### Calculated effective electron mass and transverse speed of sound of crystals of space group Cm

Calculated values of effective electron mass and transverse speed of sound are reported here for 8 crystals of space group Cm. All calculations used r2SCAN as implemented in the unnamed code.

| crystal | electron mass (mₑ) | transverse speed of sound (km/s) |
|---|---|---|
| B6AsN5 | 0.44 | 8.062 |
| Al4GaInN6 | 0.27 | 4.882 |
| Sc3Ga2InN6 | 0.49 | 4.389 |
| AlGaInN3 | 0.18 | 4.068 |
| AlGaInAs3 | 0.07 | 2.830 |
| GaCdCuS3 | 0.14 | 2.449 |
| AlGaInSb3 | 0.05 | 2.388 |
| Zn3HgSe4 | 0.09 | 1.972 |

Where the transverse speed of sound is higher, the effective electron mass is usually larger too. B6AsN5 and Sc3Ga2InN6 do not follow this tendency. B6AsN5 has the higher transverse speed of sound (8.062 km/s against 4.389 km/s), but its effective electron mass is smaller (0.44 mₑ against 0.49 mₑ). Of the crystals listed, 4 contain nitrogen. Their mean effective electron mass is 0.34 mₑ, against 0.09 mₑ for the others.